**Point defects in crystals that contain lithium: outward shift of the neighbours and defect formation energy**

The outward shift of the neighbours and defect formation energy shown below were not measured but calculated, with PBEsol in VASP, for 15 point defects in crystals that contain lithium.

```
crystal	crystal structure	defect	mean outward shift of neighbours (Å)	defect formation energy (eV)
LiNbO3	R-3	Li vacancy, cell of 39 atoms	0.088	5.616
Na2Li4HgPb	P4/mmm	Hg vacancy, cell of 31 atoms	0.073	1.306
Li4GeO4	Cmcm	Ge vacancy, cell of 35 atoms	0.065	12.549
LiInAg2	Heusler	In vacancy, cell of 31 atoms	-0.221	1.598
Li6BiSb	R-3m	Sb vacancy, −0.5% biaxial strain in the (0001) plane, cell of 31 atoms	-0.070	3.425
LiBr	I4/mmm	Br vacancy, +2% biaxial strain in the (001) plane, cell of 31 atoms	-0.009	4.242
LiAg3O2	Ibam	Li vacancy, cell of 23 atoms	0.201	3.487
Li3Bi	P6_3/mmc	Li vacancy (11-fold site), cell of 23 atoms	-0.089	1.442
LiPd2Ge	Heusler	Pd-on-Ge antisite, cell of 32 atoms	0.107	1.140
LiMg2Pt	Heusler	Mg vacancy, cell of 31 atoms	-0.434	1.309
LiO	P6_3/mmc	Li vacancy (site 2 of 2), cell of 31 atoms	0.011	3.322
Li2PtH4	I4/mmm	H vacancy, cell of 27 atoms	0.009	1.549
LiNbS2	P6_3/mmc	Nb vacancy, cell of 31 atoms	0.008	5.273
LiF	I4/mmm	Li vacancy, −1.6% biaxial strain in the (001) plane, cell of 31 atoms	0.083	0.854
Li2ZnPd4Sn	R-3m	Sn-on-Zn antisite, cell of 32 atoms	0.060	-0.445
```

Sorting the table by outward shift of the neighbours leaves the values of defect formation energy in no recognisable order, so the two appear unrelated in this set. Averaged over the 4 crystals that contain oxygen, the defect formation energy is 6.244 eV. For all the other crystals, the average is 1.972 eV.